### Calculated formation energy, band gap, mean nearest-neighbour distance and lattice parameter c for crystals of space group I-42d

Here we look at 8 crystals of space group I-42d. The table shows their formation energy, band gap, mean nearest-neighbour distance and lattice parameter c. We calculated these values with PBEsol+D3(BJ), using SIESTA 5.4.2.

| crystal | formation energy (eV/atom) | band gap (eV) | mean nearest-neighbour distance (Å) | c (Å) |
|---|---|---|---|---|
| MgHgS2 | -0.9334 | 1.48 | 2.4560 | 11.6783 |
| GaCuS2 | -0.7239 | 1.20 | 2.2614 | 10.4456 |
| MgSiP2 | -0.3688 | 1.05 | 2.3151 | 9.9094 |
| MgHgTe2 | -0.3839 | 1.02 | 2.7732 | 13.0020 |
| MgGeAs2 | -0.1799 | 0.74 | 2.4755 | 11.0022 |
| GaCuTe2 | -0.0716 | 0.52 | 2.5515 | 11.8853 |
| MgPbP2 | 0.0123 | 0.51 | 2.5407 | 11.8415 |
| ZnGeAs2 | -0.0410 | 0.26 | 2.4272 | 11.1681 |

The formation energy and the band gap tend to move in opposite directions. Where the formation energy is higher, the band gap is usually smaller. A few crystals may not follow this. Here is one exception. The formation energy of MgSiP2 is -0.3688 eV/atom, and that of MgHgTe2 is -0.3839 eV/atom. So MgSiP2 has the higher formation energy. But the band gap of MgSiP2 is larger: 1.05 eV, compared with 1.02 eV for MgHgTe2. Let us start with the formation energy. MgPbP2 has the highest formation energy in the table, at 0.0123 eV/atom. MgHgS2 has the lowest, at -0.9334 eV/atom.